### Lattice parameter a, degree of spin polarisation near the Fermi level, net spin moment per atom and density: calculated values for crystals with the half-Heusler structure

This table gives calculated values of the lattice parameter a, degree of spin polarisation near the Fermi level, net spin moment per atom and density for 9 crystals with the half-Heusler structure, obtained with r2SCAN in VASP.

```json
[
  {"crystal": "DyNiSb", "a (Å)": 6.33, "degree of spin polarisation (%)": 97.2, "net moment per atom (μB)": 1.7, "density (g/cm³)": 9.0},
  {"crystal": "MnPtSb", "a (Å)": 6.21, "degree of spin polarisation (%)": 42.0, "net moment per atom (μB)": 1.4, "density (g/cm³)": 10.3},
  {"crystal": "MnNiSb", "a (Å)": 5.89, "degree of spin polarisation (%)": 56.1, "net moment per atom (μB)": 1.4, "density (g/cm³)": 7.6},
  {"crystal": "MnPtSn", "a (Å)": 6.21, "degree of spin polarisation (%)": 22.8, "net moment per atom (μB)": 1.3, "density (g/cm³)": 10.2},
  {"crystal": "ErNiSb", "a (Å)": 6.28, "degree of spin polarisation (%)": 98.9, "net moment per atom (μB)": 1.0, "density (g/cm³)": 9.3},
  {"crystal": "AlCoRu", "a (Å)": 5.72, "degree of spin polarisation (%)": 47.0, "net moment per atom (μB)": 0.9, "density (g/cm³)": 6.6},
  {"crystal": "AlCoNi", "a (Å)": 5.46, "degree of spin polarisation (%)": 72.2, "net moment per atom (μB)": 0.7, "density (g/cm³)": 5.9},
  {"crystal": "TmNiAs", "a (Å)": 6.02, "degree of spin polarisation (%)": 95.0, "net moment per atom (μB)": 0.6, "density (g/cm³)": 9.2},
  {"crystal": "TmNiBi", "a (Å)": 6.44, "degree of spin polarisation (%)": 92.5, "net moment per atom (μB)": 0.6, "density (g/cm³)": 10.9}
]
```

The lattice parameter a ranges from 5.46 Å for AlCoNi to 6.44 Å for TmNiBi. In most of the table, where the lattice parameter a is larger, the density is higher as well. Compare DyNiSb (lattice parameter a 6.33 Å, density 9.0 g/cm³) with MnPtSb (lattice parameter a 6.21 Å, density 10.3 g/cm³). The lattice parameter a is larger for DyNiSb, but the density is lower, contrary to the tendency.